# Calculated band gaps of crystals that contain silicon

Below are 8 crystals that contain silicon. Their band gaps were calculated with HSE06+D3(BJ)-ATM. The program was the unnamed code. The crystal structures were relaxed beforehand with PBEsol. The column with the mean atomic mass needs no calculation. The formula determines it.

```
crystal  structure  mean atomic mass (u)  band gap (eV)
MgSiO3         R-3                  20.1          8.023
TiSi2O6         C2                  22.2          6.104
Si2SnO6         C2                  30.1          5.235
SiGeO4        Cmmm                  27.5          5.112
SiGeO4      I4_1md                  27.5          5.078
Ge2SiN4         Cc                  32.8          4.129
Si4GeC5        R3m                  24.5          2.032
W2MoSi6       C222                  70.2          0.305
```

As a rule, a larger band gap goes with a lower mean atomic mass in this table. Not every pair follows the trend. For Si2SnO6, the band gap is 5.235 eV and the mean atomic mass is 30.1 u. For Si4GeC5, they are 2.032 eV and 24.5 u. So Si2SnO6 has the larger band gap but the higher mean atomic mass.